The values of mean nearest-neighbour distances in the table come from PBEsol calculations in VASP on 10 crystals of space group P1. The column for mean atomic mass follows directly from each formula and involves no calculation of the crystal.

| crystal | mean atomic mass (u) | mean nearest-neighbour distance (Å) |
|---|---|---|
| B3P2C6N | 15.04 | 1.64 |
| K3NaH4S4 | 22.71 | 1.92 |
| Al3InB2N6 | 25.12 | 1.71 |
| ZrHf2Si3O12 | 40.25 | 1.71 |
| Mg3ZnCd2Se6 | 69.75 | 2.53 |
| AlGaInSb3 | 96.13 | 2.69 |
| Te4Se5 | 100.58 | 2.61 |
| Zn2SnPbSb2As2 | 106.25 | 2.56 |
| GaInSb2 | 107.02 | 2.70 |
| CdPb3Te2SeS | 137.53 | 2.98 |

The table places CdPb3Te2SeS at the top in mean nearest-neighbour distance, with 2.98 Å, and B3P2C6N at the bottom, with 1.64 Å. A higher mean atomic mass tends to go with a larger mean nearest-neighbour distance in this set. One exception involves Zn2SnPbSb2As2 and AlGaInSb3. The mean atomic mass of Zn2SnPbSb2As2 is higher (106.25 u against 96.13 u), but its mean nearest-neighbour distance is smaller (2.56 Å against 2.69 Å).

Such calculations cannot settle whether each crystal here can be made, and a few of them exist only on paper.